The following table gives calculated Poisson's ratio, refractive index and lattice thermal conductivity at 300 K for 7 crystals that contain scandium. The calculations used PBEsol as implemented in VASP.

```
crystal            Poisson's ratio  long-wavelength refractive index  lattice thermal conductivity at 300 K (W/(m K))
Y2ScGaN4 (R3m)               0.312                             3.266                                             3.57
ScGaIn2O6 (P-6m2)            0.330                             2.152                                            12.77
CsScSe2 (R-3m)               0.249                             2.639                                             2.60
Sc2InN3 (Immm)               0.237                             3.087                                            13.68
ScBS3 (R-3c)                 0.315                             2.809                                             3.48
ScAlGaN3 (P3m1)              0.244                             2.830                                            10.05
ScInN2 (P3m1)                0.348                             2.632                                            58.33
```

Of all entries, the highest Poisson's ratio belongs to ScInN2 (0.348) and the lowest Poisson's ratio to Sc2InN3 (0.237). In most pairs of crystals, the one whose refractive index is higher has the lower Poisson's ratio. One departure from the trend concerns Y2ScGaN4 and ScAlGaN3. The refractive index is 3.266 for Y2ScGaN4 and 2.830 for ScAlGaN3, while the Poisson's ratio is 0.312 and 0.244 respectively, so the Poisson's ratio of Y2ScGaN4 is higher. Such calculations leave open whether each of these crystals can be synthesized. Some of them have been described only theoretically.